**Table of Young's modulus, density and band gap for crystals that contain iodine**

This step of the workflow collects the Young's modulus, density and band gap of 11 crystals that contain iodine, each calculated with PBE+D3(BJ) using VASP 6.6.1.

```
crystal,Young's modulus (GPa),density (g/cm³),band gap (eV)
SbAsI3Cl3 (P3),12.25,4.11,2.4
ZrHfI4Cl4 (P2),14.49,4.45,1.9
BiSbI3Cl3 (P3),14.26,4.72,2.2
LaAsI6 (R3),15.01,4.94,2.4
Sb2S2IBr (Pmn2_1),33.03,5.19,1.7
CuIBr (P-4m2),19.31,5.32,0.0
As2Te2ICl (P3m1),44.15,5.50,0.7
Sb2Te2ICl (P3m1),34.83,5.57,0.6
LaYI2O2 (Imma),56.43,5.78,3.5
Bi2Te2ICl (P3m1),31.24,6.65,1.0
HfPI (P3m1),59.68,7.15,1.5
```

The highest Young's modulus in the table belongs to HfPI (59.68 GPa), and the lowest to SbAsI3Cl3 (12.25 GPa). In this table, a higher Young's modulus mostly goes along with a higher density. This does not hold for As2Te2ICl and Bi2Te2ICl. Although As2Te2ICl has the higher Young's modulus of the two (44.15 GPa against 31.24 GPa), its density is lower, at 5.50 g/cm³ against 6.65 g/cm³.

Not every crystal considered here is necessarily one that can be made, and calculations like these do not settle the question. Some exist only on paper.